Comparing band gap and birefringence across crystals of space group I-42d

For this part of the report we calculated the band gap and birefringence of 10 crystals of space group I-42d using r2SCAN in the unnamed plane-wave code, and the results are collected in the table.

| crystal | band gap (eV) | birefringence, extraordinary less ordinary index |
|---|---|---|
| NaGaS2 | 3.3 | 0.00 |
| SiO2 | 6.6 | 0.00 |
| LiAlO2 | 5.9 | 0.02 |
| AlCuS2 | 2.3 | −0.02 |
| GeS2 | 3.0 | 0.04 |
| Mg2SeS | 3.6 | 0.00 |
| AgPN2 | 2.4 | −0.06 |
| NaAlS2 | 4.4 | 0.00 |
| GeSe2 | 2.0 | 0.07 |
| SnS2 | 2.3 | 0.07 |

Knowing the band gap of a crystal in this table does not tell us much about its birefringence. Looking at the band gap, the two ends are SiO2 (6.6 eV) and GeSe2 (2.0 eV).